Below are the distance to the site's neighbours and change in volume per atom of 11 point defects in crystals that contain nitrogen, all computed with PET-MAD-S 1.6 using UPET.

| crystal | crystal structure | defect | mean distance to neighbours (Å) | change in volume (%) |
|---|---|---|---|---|
| WN | P6_3/mmc | 25% Bi | 2.8074 | 22.597 |
| TaWN2 | Pmm2 | 25% Sb | 2.4013 | 5.151 |
| W3MoN4 | P-6m2 | F-doped, cell of 24 atoms | 2.4137 | 3.630 |
| TaNbCN | R3m | Cl-doped, cell of 28 atoms | 2.5551 | 3.203 |
| ZrHfCN | R3m | Pb-doped, cell of 28 atoms | 2.5033 | 2.594 |
| MoN | WC type | S-doped, cell of 36 atoms | 2.3223 | 2.319 |
| TaNbN | P31m | 11.1% Sb | 2.5273 | 1.648 |
| TaNb3N4 | P-6m2 | Hf-doped, cell of 24 atoms | 2.2582 | 0.598 |
| HfN | rock salt | C-doped, cell of 32 atoms | 2.2365 | 0.570 |
| AlGa5P3N3 | P3m1 | C-doped, cell of 36 atoms | 2.0512 | 0.314 |
| TiMoN2 | P-3m1 | O-doped, cell of 36 atoms | 2.2112 | 0.079 |

WN with 25% Bi tops the table in distance to the site's neighbours with 2.8074 Å, while C-doped AlGa5P3N3 is at the bottom with 2.0512 Å. In most cases, a crystal with a larger distance to the site's neighbours also has a larger change in volume per atom.

One exception is TaNbN with 11.1% Sb compared with TaWN2 with 25% Sb: a larger distance to the site's neighbours (2.5273 Å against 2.4013 Å), but a smaller change in volume per atom (1.648 % against 5.151 %). Mean distance to the site's neighbours: 2.5408 Å for the 3 crystals that contain tungsten, 2.3331 Å for the others.